This table gives 9 crystals that contain platinum with their shear modulus, elastic constant C12 and longitudinal speed of sound, calculated in MACE with MACE-MPA-0.

```
crystal,shear modulus (GPa),C12 (GPa),longitudinal speed of sound (km/s)
NiCuPt (P3m1),72.43,148.66,4.6
Fe2Co3Pt3 (P4mm),93.50,170.19,5.0
LiMgPtSn (F-43m),34.14,73.92,3.9
CoPtMo6 (Pm-3),77.82,192.98,5.8
MnPtSn (P4_2/mmc),32.27,79.74,4.0
Al4CoPtRh2 (P4/mmm),73.17,130.56,5.8
Al3NiCuPt (P3m1),34.17,128.66,5.0
TiCo3Pt3Mo (P-4m2),115.48,193.11,5.4
Co21Pt2B6 (Fm-3m),92.52,187.54,6.2
```

Shear modulus tends to be higher where elastic constant C12 is higher. One exception: the elastic constant C12 of CoPtMo6 is higher than that of Fe2Co3Pt3, 192.98 GPa against 170.19 GPa, yet its shear modulus, 77.82 GPa, is lower than 93.50 GPa. Al4CoPtRh2 and Al3NiCuPt have nearly equal elastic constant C12 (130.56 GPa, 128.66 GPa) but clearly different shear modulus (73.17 GPa, 34.17 GPa). The highest elastic constant C12 belongs to TiCo3Pt3Mo (193.11 GPa), the lowest elastic constant C12 to LiMgPtSn (73.92 GPa).